# Results for crystals of space group C2: band gap and formation energy

For 8 crystals of space group C2, the band gap and formation energy were calculated with PBE using Quantum ESPRESSO 7.5 and are given below. The mean atomic mass is not a calculated result but follows from the chemical formula.

| crystal | band gap (eV) | mean atomic mass (u) | formation energy (eV/atom) |
|---|---|---|---|
| ZrHf7Si8 | 0.000 | 97.8 | −0.8245 |
| Al2Ga2Sb3As | 0.306 | 79.2 | −0.2144 |
| ZrWS4 | 0.000 | 67.2 | −0.6673 |
| Zn2HgO3 | 0.000 | 63.2 | −0.9611 |
| LaNb2AlO8 | 2.506 | 40.0 | −2.8051 |
| Li4TaSbO6 | 3.098 | 35.5 | −2.0705 |
| Li4NbSbO6 | 2.405 | 28.2 | −2.0221 |
| Li4VSbO6 | 0.000 | 24.7 | −1.9526 |

In most cases, the formation energy is higher where the mean atomic mass is higher. Compared with Li4VSbO6, LaNb2AlO8 has a higher mean atomic mass, 40.0 u against 24.7 u, and nevertheless a lower formation energy, −2.8051 eV/atom against −1.9526 eV/atom. Along the series Li4VSbO6 −1.9526 eV/atom, Li4NbSbO6 −2.0221 eV/atom, Li4TaSbO6 −2.0705 eV/atom, where one element moves down its group, the formation energy falls at each step.